**Gallium-doped crystals: distance to the site's neighbours and change in volume per atom**

Using tblite with GFN1-xTB, the distance to the site's neighbours and change in volume per atom were calculated for 13 gallium-doped crystals, and the results are collected in the table below.

\begin{tabular}{lrrrr}
\hline
crystal & crystal structure & defect & mean distance to neighbours (Å) & change in volume (\%) \\
\hline
Ge9Sn & R3m & Ga-doped, cell of 30 atoms & 2.560 & 0.54 \\
Ti & hcp & Ga-doped, cell of 36 atoms & 2.962 & -1.20 \\
Si7Ge3Sn2 & P3m1 & Ga-doped, cell of 36 atoms & 2.564 & 0.74 \\
Si3C & P-4m2 & Ga-doped, +1.2\% biaxial strain in the (001) plane, cell of 32 atoms & 2.441 & 1.02 \\
Si11Sn & Cm & Ga-doped, cell of 36 atoms & 2.586 & 0.06 \\
TiN & rock salt & Ga-doped, cell of 32 atoms & 2.128 & -2.06 \\
Si3Ge5Sn2 & C2 & Ga-doped, cell of 30 atoms & 2.513 & 0.86 \\
Si3Ge2Sn & P3m1 & Ga-doped, cell of 24 atoms & 2.534 & 1.17 \\
Si3Ge3C2 & R3m & Ga-doped, cell of 32 atoms & 2.429 & 1.05 \\
AlInAsP & Pmm2 & Ga-doped, cell of 24 atoms & 2.462 & 0.25 \\
SiSn & zinc blende & Ga-doped, cell of 32 atoms & 2.471 & -0.97 \\
TiO2 & P4\_2/mnm & Ga-doped, +1.2\% biaxial strain in the (001) plane, cell of 24 atoms & 2.005 & 0.61 \\
Al4SbP3 & Cm & Ga-doped, cell of 32 atoms & 2.500 & 0.39 \\
\hline
\end{tabular}

Of the crystals in the table, Ga-doped Si3Ge2Sn has the largest change in volume per atom, at 1.17 %, and Ga-doped TiN has the smallest change in volume per atom, at -2.06 %. In this table, there is no clear relation between the distance to the site's neighbours and the change in volume per atom. For the crystals that contain titanium, 3 in total, the mean change in volume per atom is -0.88 %. For the rest it is 0.51 %.